Calculated minimum direct gap, effective hole mass, effective electron mass and volume per atom of crystals of four elements

Below you will find 10 crystals of four elements, each with its minimum direct gap, effective hole mass, effective electron mass and volume per atom. These numbers were calculated, not measured: the method is LDA+U, and the program is SIESTA.

```
crystal            minimum direct gap (eV)  hole mass (mₑ)  electron mass (mₑ)  volume per atom (Å³)
SiGeSn2O8 (Cmm2)                     1.194           1.495               0.223                10.262
HfGeSn2O8 (Cmm2)                     1.599           1.593               0.264                11.474
ZrGeSn2O8 (Cmm2)                     1.638           1.608               0.287                11.584
TiGeSn2O8 (Cmm2)                     1.880           1.542               0.302                11.008
TiMn2SnO6 (R3)                       2.034           2.124               1.026                11.086
TiPbBi2O6 (R3)                       2.171           0.907               0.834                14.570
HfTiSn2O8 (P-1)                      2.245           1.696               0.662                11.695
HfTiGe2O6 (Amm2)                     2.548           0.696               0.521                12.613
TiSnPb2O6 (Fm-3m)                    2.556           0.515               0.285                12.651
Ca3Ti2SnO9 (Cmmm)                    3.102           1.166               1.181                11.823
```

- The largest minimum direct gap belongs to Ca3Ti2SnO9 (3.102 eV), and the smallest to SiGeSn2O8 (1.194 eV).
- As a general tendency, the volume per atom is larger where the minimum direct gap is larger.
- Ca3Ti2SnO9 and TiPbBi2O6 go against this. With 3.102 eV, Ca3Ti2SnO9 has the larger minimum direct gap (for TiPbBi2O6 it is 2.171 eV), but the volume per atom of Ca3Ti2SnO9, 11.823 Å³, is smaller than that of TiPbBi2O6, 14.570 Å³.
- We can split the table into two groups: 7 crystals that contain titanium, with a mean minimum direct gap of 2.362 eV, and the rest, with a mean of 1.477 eV.
- For TiGeSn2O8 1.880 eV, ZrGeSn2O8 1.638 eV, HfGeSn2O8 1.599 eV, where one element moves down its group and the rest stays the same, the minimum direct gap drops from each crystal to the next.